Results for films with (001) faces: surface energy and mean nearest-neighbour distance

This table records the surface energy and mean nearest-neighbour distance obtained for 8 films with (001) faces. All values were calculated with EAM in LAMMPS.

```
crystal       crystal structure    film  surface energy (J/m²)  mean nearest-neighbour distance (Å)
Ta(001)                     bcc   9.8 Å                   2.03                                 2.85
Al(001)                     fcc   6.0 Å                   0.94                                 2.81
Au(001)                     fcc  10.4 Å                   1.30                                 2.78
WMo(001)                   Pmmm  15.6 Å                   2.41                                 2.72
Pt2Mo(001)                 Immm  12.4 Å                   2.28                                 2.68
ZrNi(001)                  Cmcm  10.2 Å                   2.03                                 2.63
FeCo(001)                  Imma  11.9 Å                   1.77                                 2.44
Fe2CoNi(001)               Cmcm   8.2 Å                   1.66                                 2.44
```

No clear relation between surface energy and mean nearest-neighbour distance was seen in this table.